# A look at maximum shift of a host atom, defect formation energy and outward shift of the neighbours across phosphorus vacancies in crystals that contain phosphorus

Here are 8 phosphorus vacancies in crystals that contain phosphorus, and for each one we've got the maximum shift of a host atom, defect formation energy and outward shift of the neighbours, computed with MACE-MPA-0 using MACE 0.3.16.

| crystal | crystal structure | defect | max. shift of a host atom (Å) | defect formation energy (eV) | mean outward shift of neighbours (Å) |
|---|---|---|---|---|---|
| InP | zinc blende | P vacancy, cell of 31 atoms | 0.4 | 1.439 | -0.403 |
| Cd2PI | P3m1 | P vacancy, cell of 35 atoms | 2.7 | 0.117 | -0.302 |
| Al5InP6 | P3m1 | P vacancy (site 5 of 6), cell of 47 atoms | 0.4 | 3.603 | -0.267 |
| AlIn3P4 | P-43m | P vacancy, cell of 31 atoms | 0.4 | 2.245 | -0.236 |
| AlIn2As2P | Imm2 | P vacancy, cell of 29 atoms | 0.6 | 2.489 | -0.293 |
| LuNiP | half-Heusler | P vacancy, cell of 23 atoms | 0.1 | 4.251 | 0.121 |
| Al4AsP3 | Amm2 | P vacancy (site 2 of 2), −1.2% biaxial strain in the (001) plane, cell of 31 atoms | 0.4 | 3.443 | -0.296 |
| Nb4AsP3 | Cm | P vacancy (site 2 of 3), cell of 23 atoms | 0.1 | 3.448 | 0.034 |

The P vacancy in LuNiP has the highest defect formation energy here, 4.251 eV. At the other end is the P vacancy in Cd2PI, with 0.117 eV. There's a general trend here: the higher the defect formation energy, the larger the outward shift of the neighbours, more or less.

The P vacancy in Al4AsP3 and the P vacancy in AlIn3P4 don't follow the trend. The defect formation energy of the P vacancy in Al4AsP3 is 3.443 eV, that of the P vacancy in AlIn3P4 2.245 eV, yet the P vacancy in Al4AsP3 has the smaller outward shift of the neighbours: -0.296 Å against -0.236 Å. The defect formation energy of the P vacancy in Al4AsP3 is 3.443 eV, that of the P vacancy in Nb4AsP3 is 3.448 eV, so hardly any difference. Their outward shift of the neighbours, though, is -0.296 Å versus 0.034 Å. The defect energies are for neutral defects, with atoms exchanged with the pure elements.